# Worked example: formation energy, volume per atom, shear modulus and bulk modulus of crystals of two elements

We start with a table of 10 crystals of two elements. Its columns show the formation energy, volume per atom, shear modulus and bulk modulus, each calculated with UPET 0.3.1 at the PET-OMat-S level.

| crystal | formation energy (eV/atom) | volume per atom (Å³) | shear modulus (GPa) | bulk modulus (GPa) |
|---|---|---|---|---|
| InAs (rock salt) | −0.0349 | 23.8 | 17.97 | 64.2 |
| SnC (P6_3mc) | 0.7443 | 16.4 | 89.21 | 119.6 |
| ZnAu5 (R32) | −0.0937 | 17.5 | 17.33 | 124.4 |
| Nb2Cu3 (P4/nmm) | 0.0658 | 14.5 | 39.10 | 150.4 |
| YN (rock salt) | −1.7887 | 14.7 | 118.71 | 153.6 |
| NbW (Cmmm) | −0.0253 | 17.1 | 61.54 | 230.0 |
| VPt4 (I4/m) | −0.3826 | 15.0 | 82.58 | 234.7 |
| Re5Mo3 (P4/mmm) | 0.1582 | 15.4 | 95.04 | 301.8 |
| ReW3 (Immm) | 0.0408 | 15.9 | 142.88 | 302.5 |
| NbN (WC type) | −1.1462 | 11.1 | 210.34 | 315.6 |

Broadly speaking, where the shear modulus is higher, the bulk modulus is higher as well. Compared with Nb2Cu3, SnC has the higher shear modulus (89.21 GPa against 39.10 GPa), yet its bulk modulus of 119.6 GPa is lower than the 150.4 GPa of Nb2Cu3. Of the crystals in the table, NbN has the highest bulk modulus, at 315.6 GPa, and InAs has the lowest, at 64.2 GPa.